### Transverse speed of sound and band gap calculated for crystals of space group Pnnm

The values in the table were obtained from PBEsol calculations in Quantum ESPRESSO and cover the transverse speed of sound and band gap of 12 crystals of space group Pnnm.

```
crystal  transverse speed of sound (km/s)  band gap (eV)
FeS2                                5.231          0.915
RuP2                                4.837          0.469
OsP2                                4.142          0.786
FeAs2                               3.989          0.261
FeSe2                               3.728          0.359
RuAs2                               3.702          0.452
OsAs2                               3.378          0.644
CaF2                                2.934          6.830
RuTe2                               2.905          0.368
CuS2                                2.873          0.000
CdCl2                               1.805          2.583
CaI2                                1.447          3.333
```

The largest band gap in the table was found for CaF2 (6.830 eV), the smallest band gap for CuS2 (0.000 eV). No clear connection between the band gap and the transverse speed of sound was found in this set.